Electron mean free path at 300 K, formation energy, basal-plane phonon-limited resistivity at 300 K and c-axis Drude plasma energy in crystals that contain palladium

Below you find the electron mean free path at 300 K, formation energy, basal-plane phonon-limited resistivity at 300 K and c-axis Drude plasma energy of 6 crystals that contain palladium. None of these values were measured. They were calculated with r2SCAN in the unnamed code.

```
crystal        electron mean free path at 300 K (nm)  formation energy (eV/atom)  basal-plane phonon-limited resistivity at 300 K (μΩ cm)  c-axis Drude plasma energy (eV)
TaPd (P4/nmm)                                    9.2                       −0.38                                                     12.1                             3.72
PdPt (R-3m)                                      6.7                       −0.05                                                      9.6                             7.12
InPd5 (P-62m)                                   16.5                       −0.34                                                      8.1                             4.25
AuPd (R-3m)                                     34.2                       −0.07                                                      4.3                             5.74
AgPd (R-3m)                                     46.9                       −0.08                                                      3.5                             6.08
CuPd (R-3m)                                     34.7                       −0.09                                                      2.9                             6.10
```

- Let us start with the c-axis Drude plasma energy. PdPt has the highest c-axis Drude plasma energy in the table, at 7.12 eV. TaPd has the lowest, at 3.72 eV.
- A pattern appears when we sort by c-axis Drude plasma energy. As the c-axis Drude plasma energy becomes higher, the formation energy mostly becomes higher. Some crystals may break the pattern.
- The trend has exceptions, and CuPd and AuPd are one example. CuPd has a higher c-axis Drude plasma energy than AuPd (6.10 eV versus 5.74 eV). Still, the formation energy of CuPd is lower (−0.09 eV/atom versus −0.07 eV/atom).
- Here one element moves down its group: CuPd 6.10 eV, AgPd 6.08 eV, AuPd 5.74 eV. The c-axis Drude plasma energy becomes smaller with every step.